For 8 crystals of space group P2_1, the table reports the densities of states near the Fermi level as calculated with LDA in SIESTA. The crystal structures come from an earlier relaxation with a different method, PBE. The mean atomic mass listed here derives from the formula and needs no calculation.

\begin{tabular}{lrr}
\hline
crystal & DOS within 0.2 eV of the Fermi level (states/eV per atom) & mean atomic mass (u) \\
\hline
Al2CoNi & 0.8 & 43 \\
CoNiSi2 & 0.4 & 43 \\
Mn2AlAs & 0.8 & 53 \\
CoRuSi2 & 0.8 & 54 \\
Ni2SiGe & 0.4 & 55 \\
CoNiSiGe & 0.5 & 55 \\
Pd2SiGe & 0.3 & 78 \\
Pt2SiGe & 0.2 & 123 \\
\hline
\end{tabular}

- A higher density of states near the Fermi level generally goes along with a lower mean atomic mass in this table, although the trend is not strict.
- Compared with CoNiSi2, CoRuSi2 has a higher density of states near the Fermi level (0.8 states/eV per atom against 0.4 states/eV per atom) and still a mean atomic mass that is higher (54 u against 43 u).
- Averaged over the 4 crystals that contain germanium, the density of states near the Fermi level is 0.3 states/eV per atom. The remaining crystals average 0.7 states/eV per atom.
- The density of states near the Fermi level drops steadily along Ni2SiGe 0.4 states/eV per atom, Pd2SiGe 0.3 states/eV per atom, Pt2SiGe 0.2 states/eV per atom, where a single element descends its group.